**Computed formation energy and elastic constant C33 for crystals of space group P4/mmm**

Here we collect the formation energy and elastic constant C33 of 13 crystals of space group P4/mmm. Every value was calculated with PBE, using VASP 6.6.1.

```
crystal     formation energy (eV/atom)  C33 (GPa)
HfTiC2                           -0.89     509.41
TaCoRu2                          -0.19     366.01
TaNbGe2                           0.01     349.67
Mg2ZrSnO6                        -2.01     301.43
Ba2ScTaO6                        -3.13     237.70
Fe2Co2NiPt                       -0.02     236.12
ZnPd                             -0.55     160.93
CuAu                             -0.06     154.91
AgAu                             -0.06     137.47
Li2PbPN                           0.00     131.68
LaPd2Sn                          -0.66      98.30
NaCuBr2                          -0.84      50.69
K2IBr                            -1.63      34.46
```

Of all the crystals in the table, TaNbGe2 has the highest formation energy at 0.01 eV/atom, while Ba2ScTaO6 has the lowest formation energy at -3.13 eV/atom. Sorting by formation energy leaves the elastic constant C33 scattered without a clear pattern.